Log entry, films that contain aluminium: work function, density of states near the Fermi level and surface energy

The table below lists the work function, density of states near the Fermi level and surface energy of 12 films that contain aluminium, all calculated with PBEsol in Quantum ESPRESSO.

\begin{tabular}{lrrrrr}
\hline
crystal & crystal structure & film & work function (eV) & DOS within 0.2 eV of the Fermi level (states/eV per atom) & surface energy (J/m²) \\
\hline
Al3Cu2(101) & I4/mmm & 5.4 Å & 4.378 & 0.48 & 1.3 \\
AlNiCu2(11-20) & R-3m & 3.9 Å & 4.585 & 0.89 & 1.8 \\
V2ZnAl(110) & P4/mmm & 9.1 Å & 4.198 & 0.80 & 2.1 \\
LaAl3Cu(100) & I4mm & 6.4 Å & 3.861 & 0.67 & 1.5 \\
TaAlRu2(110) & P4/mmm & 4.4 Å & 4.735 & 0.94 & 2.6 \\
Al2FeIr(110) & Heusler & 8.3 Å & 4.874 & 0.90 & 2.4 \\
Al4RuMo(010) & Cmmm & 12.7 Å & 3.865 & 0.62 & 1.2 \\
Al3Ag(001) & C2/m & 14.4 Å & 4.170 & 0.35 & 1.0 \\
AlCoPt(100) & I4mm & 6.9 Å & 4.779 & 0.83 & 2.0 \\
MnAl2Fe(110) & P4/mmm & 8.1 Å & 4.684 & 0.89 & 2.2 \\
MgAl4(001) & C2/m & 18.7 Å & 4.300 & 0.43 & 1.2 \\
Al5CoNi4(110) & P4/mmm & 6.0 Å & 4.841 & 0.53 & 1.9 \\
\hline
\end{tabular}

The largest work function belongs to Al2FeIr(110), with 4.874 eV, and the smallest work function to LaAl3Cu(100), with 3.861 eV. On the whole, the work function goes up as the surface energy goes up. Expect some exceptions. For V2ZnAl(110) and AlNiCu2(11-20) the rule breaks down. The surface energy is 2.1 J/m² for V2ZnAl(110) and 1.8 J/m² for AlNiCu2(11-20), while the work function is 4.198 eV for V2ZnAl(110) and 4.585 eV for AlNiCu2(11-20), so the work function of V2ZnAl(110) is smaller.